### Ionisation energy, minimum direct gap, mean nearest-neighbour distance and electron affinity of films that contain tellurium

The table lists the ionisation energy, minimum direct gap, mean nearest-neighbour distance and electron affinity of 9 films that contain tellurium, calculated with PBE in the unnamed plane-wave code.

\begin{tabular}{lrrrrrr}
\hline
crystal & crystal structure & film & ionisation energy (eV) & minimum direct gap (eV) & mean nearest-neighbour distance (Å) & electron affinity (eV) \\
\hline
Mg2Zn8Te5S5(11-20) & – & 8 Å, Te at the surface & 5.58 & 2.28 & 2.40 & 3.30 \\
MgTe(10-10) & NiAs type & 18.3 Å & 5.65 & 1.38 & 2.95 & 4.50 \\
Zn4Te2SeS(010) & Cm & 6.3 Å & 5.51 & 1.91 & 2.43 & 3.59 \\
SnPbTe2(010) & C2/m & 4.6 Å & 4.51 & 0.93 & 3.00 & 3.66 \\
ZnBe3TeSe2S(010) & Cm & 3.8 Å & 5.54 & 2.02 & 2.15 & 3.75 \\
HgTe(10-10) & P3\_221 & 5.5 Å & 4.33 & 0.39 & 2.89 & 4.12 \\
In2Te2S(010) & Cm & 8.5 Å & 5.46 & 1.32 & 2.61 & 4.14 \\
Mg5TeSe3S(100) & Imm2 & 6.4 Å & 5.35 & 2.00 & 2.53 & 3.35 \\
Be3CdTe2S2(11-20) & R3m & 3.9 Å & 5.94 & 2.64 & 2.20 & 3.29 \\
\hline
\end{tabular}

Of all entries, SnPbTe2(010) has the largest mean nearest-neighbour distance, at 3.00 Å, and ZnBe3TeSe2S(010) the smallest mean nearest-neighbour distance, at 2.15 Å. In most cases, a crystal with a larger minimum direct gap shows a smaller mean nearest-neighbour distance. Mg2Zn8Te5S5(11-20) runs against this tendency: its minimum direct gap is larger than that of ZnBe3TeSe2S(010) (2.28 eV against 2.02 eV), yet its mean nearest-neighbour distance is larger (2.40 Å against 2.15 Å).